Calculations with PBEsol in GPAW 26.7.0 gave volume per atom, formation energy and density for 7 crystals that contain phosphorus. The table collects the results. No calculation enters the mean atomic mass. It is fixed by the composition.

```
crystal       structure  volume per atom (Å³)  mean atomic mass (u)  formation energy (eV/atom)  density (g/cm³)
InPS2             P-6m2                  19.6                 52.48                      0.0888            4.456
In4Bi3P            I4mm                  27.6                139.65                      0.0563            8.395
Al2B2Sb2AsP         R3m                  19.9                 53.12                      0.0029            4.432
Li2PbAsP           P4mm                  21.1                 65.40                     -0.0862            5.158
Li4Fe4SbAsP2       I4mm                  14.4                 42.48                     -0.4970            4.914
Rh2P               Pnma                  13.1                 78.93                     -0.6493            9.973
Ta2Nb4AsP5           Cm                  15.8                 80.28                     -1.0166            8.445
```

A higher density mostly goes with a higher mean atomic mass. This is a tendency, not a strict rule. Compare Li4Fe4SbAsP2 with Al2B2Sb2AsP. The density of Li4Fe4SbAsP2 is higher: 4.914 g/cm³ against 4.432 g/cm³. The mean atomic mass of Li4Fe4SbAsP2 is lower: 42.48 u against 53.12 u.

Density is mean atomic mass over volume per atom. The atoms of Al2B2Sb2AsP are heavier than those of Li4Fe4SbAsP2. They also take up more room, 19.9 Å³ against 14.4 Å³. The larger volume makes Al2B2Sb2AsP the less dense of the two. The density is highest for Rh2P (9.973 g/cm³). It is lowest for Al2B2Sb2AsP (4.432 g/cm³). Compare In4Bi3P and Ta2Nb4AsP5. Their density is almost equal: 8.395 g/cm³ and 8.445 g/cm³. Their mean atomic mass is not: 139.65 u and 80.28 u.